Summary of effective hole masses across crystals of three elements

I've put the effective hole masses of 18 crystals of three elements into the table below. The figures come from r2SCAN calculations run in VASP. The crystal structures themselves come from an earlier relaxation with PBEsol. The mean atomic mass follows from the formula alone and needs no calculation of this kind.

```
crystal   structure  hole mass (mₑ)  mean atomic mass (u)
Mg2GeO4      spinel             1.0                    26
NbAlO4     P2_12_12             1.6                    31
SiGeO4       Pmn2_1             1.3                    27
VAlC2           R3m             3.6                    25
LaNbO4         Cmmm             1.3                    49
Fe2TeS3          Pm             0.7                    56
SiSnC2       P6_3mc             0.5                    43
LiCoO2         R-3m             3.9                    24
YAlO3          R-3c             1.0                    33
GaInN2           Cm             0.3                    53
GeSnO4         Cmmm             1.4                    43
KBrO4        I4_1/a             6.6                    30
GaAl3As4         Cc             0.2                    56
Au3AsS3         R3c             0.8                   109
HgPdP4           Pc             0.8                    72
AlInS3     P6_3/mmc             0.9                    48
Sc3InN4        C2/m             0.4                    38
VGaO4          Cmmm             1.8                    31
```

- In most cases a higher mean atomic mass goes with a smaller effective hole mass, although there are exceptions.
- The trend breaks down for LaNbO4 and Sc3InN4. Although LaNbO4 has the higher mean atomic mass of the two (49 u and 38 u), its effective hole mass is larger than that of Sc3InN4 (1.3 mₑ and 0.4 mₑ).
- Au3AsS3 is another exception: its mean atomic mass is higher than that of GaInN2 (109 u against 53 u), yet its effective hole mass is larger (0.8 mₑ against 0.3 mₑ).
- Of all the crystals here, KBrO4 has the largest effective hole mass (6.6 mₑ) and GaAl3As4 the smallest (0.2 mₑ).